Listed here are 8 crystals of four elements with their Debye temperature and Poisson's ratio, all calculated at the PET-OMat-S level using UPET.

| crystal | elastic Debye temperature (K) | Poisson's ratio |
|---|---|---|
| In2NiAgAu (P3m1) | 172 | 0.3958 |
| Ni2Pt2SiGe (P4mm) | 282 | 0.3811 |
| CdAuPdPt (P2/m) | 210 | 0.3768 |
| Mg3ZnC4N8 (C2) | 394 | 0.3693 |
| Al5Ni2PtRu2 (P4/mmm) | 444 | 0.2983 |
| Mn2Al3InCo2 (Fmmm) | 429 | 0.2907 |
| ZrHfMo2Si2 (Pmc2_1) | 458 | 0.2479 |
| TaCrMo4N6 (P3m1) | 682 | 0.2478 |

- Of these crystals, In2NiAgAu has the highest Poisson's ratio, at 0.3958, whilst TaCrMo4N6 has the lowest Poisson's ratio, at 0.2478.
- In most cases a crystal with a higher Poisson's ratio has a lower Debye temperature.
- The tendency does not hold for Ni2Pt2SiGe against CdAuPdPt: the Poisson's ratio is higher for Ni2Pt2SiGe (0.3811 against 0.3768), whereas its Debye temperature is higher (282 K against 210 K).
- ZrHfMo2Si2 and TaCrMo4N6 are close in Poisson's ratio, 0.2479 against 0.2478, but not in Debye temperature, 458 K against 682 K.
- Of the crystals listed, 3 contain nickel. Their mean Poisson's ratio is 0.3584, compared with 0.3065 for the rest.